We calculated the density, formation energy and volume per atom of 10 crystals that contain indium with PBEsol in VASP 6.6.1, and the table summarizes the results. Keep in mind that the mean atomic mass is taken from the formula and is not an outcome of the calculations.

| crystal | structure | density (g/cm³) | mean atomic mass (u) | formation energy (eV/atom) | volume per atom (Å³) |
|---|---|---|---|---|---|
| VInAs | C2 | 7.58 | 80 | −0.015 | 17.6 |
| Ga4In4Bi3SbAs4 | R3m | 6.28 | 112 | −0.081 | 29.5 |
| TaInSeS | Pmc2_1 | 7.78 | 102 | −0.796 | 21.7 |
| ScInS2 | R-3m | 4.30 | 56 | −1.337 | 21.6 |
| Ga3In2BSb6 | Pmm2 | 5.75 | 98 | 0.055 | 28.4 |
| In2Ag2Bi | Cm | 9.66 | 131 | 0.070 | 22.5 |
| In2Ni6BiSb | Pmm2 | 9.72 | 91 | −0.065 | 15.6 |
| InMo4S8 | F-43m | 5.31 | 58 | −0.817 | 18.2 |
| In7As2N5 | R3m | 6.56 | 73 | 0.094 | 18.5 |
| In3BN4 | P3m1 | 6.49 | 51 | 0.126 | 13.1 |

The volume per atom is largest for Ga4In4Bi3SbAs4 (29.5 Å³) and smallest for In3BN4 (13.1 Å³). The mean atomic mass and the volume per atom tend to go together in this table: a higher mean atomic mass usually comes with a larger volume per atom. The trend does not hold for In2Ni6BiSb and ScInS2. The mean atomic mass is 91 u for In2Ni6BiSb and 56 u for ScInS2, while the volume per atom is 15.6 Å³ and 21.6 Å³ respectively, so the volume per atom of In2Ni6BiSb is smaller. The mean volume per atom is 24.5 Å³ for the 3 crystals that contain antimony and 19.0 Å³ for all others.